### Computed surface energy and band gap of selected films that contain antimony

Below are the surface energy and band gap of 9 films that contain antimony. None of these values is measured: each was calculated with PBEsol, using VASP.

\begin{tabular}{lrrrr}
\hline
crystal & crystal structure & film & surface energy (J/m²) & band gap (eV) \\
\hline
VSbSe4(110) & Imma & 7.7 Å & 0.2 & 0.000 \\
InAlSb2(010) & Cm & 11.2 Å & 0.4 & 0.000 \\
Al3SbPN(010) & Cm & 3.6 Å & 0.5 & 1.696 \\
AlGaInSb3(100) & Imm2 & 6.7 Å & 0.6 & 0.000 \\
SrCaCd4Sb4(010) & C2/m & 7.0 Å & 0.6 & 0.374 \\
Al2GaSb3(010) & Cm & 6.5 Å & 0.6 & 0.000 \\
Li9BiSb2(001) & Immm & 6.9 Å & 0.6 & 0.402 \\
TiGeSb(100) & P4/nmm & 5.5 Å & 1.5 & 0.000 \\
TaFeSb(110) & half-Heusler & 8.3 Å & 2.3 & 0.000 \\
\hline
\end{tabular}

Knowing the surface energy of a crystal in this table tells us little about its band gap.